Calculated density of states near the Fermi level, Fermi velocity and volume per atom for crystals of space group P4/mmm

Below are the density of states near the Fermi level, Fermi velocity and volume per atom for 9 crystals of space group P4/mmm. All values were calculated with PBE using Quantum ESPRESSO.

```
crystal  DOS within 0.2 eV of the Fermi level (states/eV per atom)  mean Fermi velocity (×10⁵ m/s)  volume per atom (Å³)
LiBi                                                          0.34                           12.67                 24.04
In2NiSn                                                       0.50                            7.34                 21.16
PtWMo2                                                        0.83                            5.84                 15.65
TiRu2W                                                        0.74                            4.36                 14.77
Zn2CoMo                                                       1.09                            2.59                 13.61
FeNiIr2                                                       1.17                            3.14                 13.04
TiTaC2                                                        0.30                            6.76                 10.72
WMoN2                                                         0.76                            5.24                 10.24
FeNiO2                                                        0.90                            1.41                  9.76
```

Of all the crystals listed, FeNiIr2 has the highest density of states near the Fermi level (1.17 states/eV per atom) and TiTaC2 the lowest (0.30 states/eV per atom). In most cases, a crystal with a higher density of states near the Fermi level has a lower Fermi velocity. PtWMo2 goes against this tendency. Its density of states near the Fermi level is higher than that of TiRu2W (0.83 states/eV per atom against 0.74 states/eV per atom), yet its Fermi velocity, 5.84 ×10⁵ m/s, is higher than the 4.36 ×10⁵ m/s of TiRu2W.

Since PBE usually gives volumes slightly larger than measured, the densities it gives are slightly too low.